# Computed maximum atomic spin moments across a set of crystals that contain vanadium

Using VASP 6.6.1, the maximum atomic spin moments of the 19 crystals that contain vanadium collected in this table were computed with r2SCAN. Prior to computing the properties, each structure was relaxed with PBE+U. As for the mean atomic mass, it is fixed by the formula and does not depend on the calculations.

<table>
<tr><th>crystal</th><th>structure</th><th>mean atomic mass (u)</th><th>max. spin moment of an atom (μB)</th></tr>
<tr><td>Li6TiV2F18</td><td>C2</td><td>19.75</td><td>0.97</td></tr>
<tr><td>LiVO3</td><td>C2/c</td><td>21.18</td><td>0.00</td></tr>
<tr><td>NaMgVO4</td><td>Cmcm</td><td>23.18</td><td>0.00</td></tr>
<tr><td>Na3VCr3O8</td><td>C2/m</td><td>26.93</td><td>2.86</td></tr>
<tr><td>NaSrV2F11</td><td>I4/m</td><td>28.10</td><td>1.02</td></tr>
<tr><td>Li2V3TeO8</td><td>P6_3mc</td><td>30.16</td><td>1.63</td></tr>
<tr><td>CaV4Fe3O12</td><td>C2/m</td><td>30.17</td><td>3.70</td></tr>
<tr><td>VNiAsO5</td><td>C2/c</td><td>33.07</td><td>1.87</td></tr>
<tr><td>YV3ZnO8</td><td>Cc</td><td>33.47</td><td>1.69</td></tr>
<tr><td>VZnCoO4</td><td>P4_122</td><td>34.18</td><td>2.68</td></tr>
<tr><td>V3CoAgO8</td><td>Cm</td><td>34.43</td><td>2.62</td></tr>
<tr><td>VCoGeO4</td><td>Pnma</td><td>35.21</td><td>2.63</td></tr>
<tr><td>Li2VAg2O4</td><td>Amm2</td><td>38.28</td><td>0.00</td></tr>
<tr><td>TiV2TlF10</td><td>Fdd2</td><td>38.87</td><td>2.06</td></tr>
<tr><td>V2CuAgO4</td><td>Cm</td><td>42.16</td><td>1.87</td></tr>
<tr><td>Sr2LuV3O8</td><td>P4mm</td><td>45.07</td><td>1.88</td></tr>
<tr><td>Ba3VBO7</td><td>P6_3mc</td><td>48.81</td><td>0.00</td></tr>
<tr><td>YVW2O8</td><td>P2/c</td><td>52.96</td><td>2.14</td></tr>
<tr><td>Ba6V2ZnO12</td><td>C2/m</td><td>56.34</td><td>0.00</td></tr>
</table>

No clear relation between the maximum atomic spin moment and the mean atomic mass is apparent in this table. On average, crystals that contain cobalt (3 of them) show a maximum atomic spin moment of 2.64 μB, and the others one of 1.36 μB.